Mean nearest-neighbour distance and net spin moment per atom for a set of crystals of four elements

The table below lists the mean nearest-neighbour distance and net spin moment per atom of 18 crystals of four elements, all of which were calculated with PBE in the unnamed plane-wave code.

```
crystal       structure  mean nearest-neighbour distance (Å)  net moment per atom (μB)
NiAgAuPd             Cm                               2.6940                     0.126
CoAgSnSb         Pmn2_1                               2.6543                     0.164
Ni2Au4Pd3Sb3       P3m1                               2.5942                     0.085
Fe7Co5NiPt         Amm2                               2.4563                     2.108
Zn2Cr3AlS8         R-3m                               2.3698                     0.643
La2ScFeO6           R-3                               2.1135                     0.500
Mn6GaAuC2        P4/mmm                               2.1026                     1.440
La2CoRuO6        P2_1/c                               2.1022                     0.500
Ca2TiRuO6        P4/mmm                               2.0873                     0.071
Sr2NiWO6           I4/m                               2.0816                     0.200
Ca4Mn2In2O11     P4/mmm                               2.0765                     0.316
Ca4Mn2Ga2O11     P4/mmm                               2.0318                     0.316
SrHfTi2O6           R32                               2.0270                     0.159
ZrVCr4C4           C2/m                               1.9944                     0.083
ZnCdNi2O4            Cm                               1.9939                     0.500
VAl2BiO6             R3                               1.9490                     0.200
NaMnAsO4           Pnma                               1.8656                     0.714
FeAgC2O6            R-3                               1.4911                     0.500
```

The largest mean nearest-neighbour distance in the table belongs to NiAgAuPd (2.6940 Å), and the smallest to FeAgC2O6 (1.4911 Å). No consistent trend links the mean nearest-neighbour distance to the net spin moment per atom across these crystals.